This table reports the mean nearest-neighbour distance, density and formation energy of 13 crystals that contain hafnium, calculated with PET-MAD-S 1.6 using UPET 0.3.1. As for the mean atomic mass, it is fixed by the formula and does not depend on the calculations.

| crystal | mean nearest-neighbour distance (Å) | density (g/cm³) | formation energy (eV/atom) | mean atomic mass (u) |
|---|---|---|---|---|
| HfWC2 (Pmm2) | 2.23 | 13.8 | -0.29 | 97 |
| Hf2CN (P-6m2) | 2.26 | 13.2 | -1.41 | 96 |
| HfNbMo2 (P2/m) | 2.79 | 11.0 | 0.00 | 116 |
| Hf3N4 (C2/m) | 2.15 | 10.8 | -1.93 | 84 |
| ZrHf2CN (R3m) | 2.24 | 10.7 | -1.21 | 95 |
| HfSn2 (P6_222) | 2.98 | 10.4 | -0.27 | 139 |
| ZrHf2Nb2N5 (Imm2) | 2.22 | 10.2 | -1.63 | 70 |
| Hf2TaNbV8 (R3m) | 2.66 | 9.2 | -0.01 | 87 |
| HfBeSi (P6_3/mmc) | 2.34 | 8.6 | -0.68 | 72 |
| Zr3Hf2Si2N3 (Immm) | 2.36 | 8.1 | -1.15 | 73 |
| Hf2Si3C5 (R3m) | 1.94 | 6.6 | -0.17 | 50 |
| HfSi2N4 (I-42d) | 1.78 | 6.6 | -1.36 | 42 |
| HfTiSi4 (Amm2) | 2.52 | 6.2 | -0.55 | 56 |

There is a general tendency for the mean atomic mass to be higher where the density is higher. This does not hold for Hf2CN compared with HfSn2. With a higher density, 13.2 g/cm³ versus 10.4 g/cm³, Hf2CN nonetheless has a lower mean atomic mass, 96 u versus 139 u. Although its atoms are heavier, HfSn2 is the less dense of the two, because they take up more room, with a volume per atom of 22.2 Å³ against 12.1 Å³ for Hf2CN. Density is the mean atomic mass divided by the volume per atom, and here the difference in volume outweighs the difference in mass. The crystals HfSn2 and ZrHf2Nb2N5 have almost the same density, 10.4 g/cm³ and 10.2 g/cm³, but clearly different values of mean atomic mass, 139 u and 70 u. A mean density of 7.2 g/cm³ is found for the 5 entries that contain silicon, while the remaining entries give 11.2 g/cm³. Of all entries, HfTiSi4 has the lowest density at 6.2 g/cm³, whereas HfWC2 reaches 13.8 g/cm³, the highest density listed.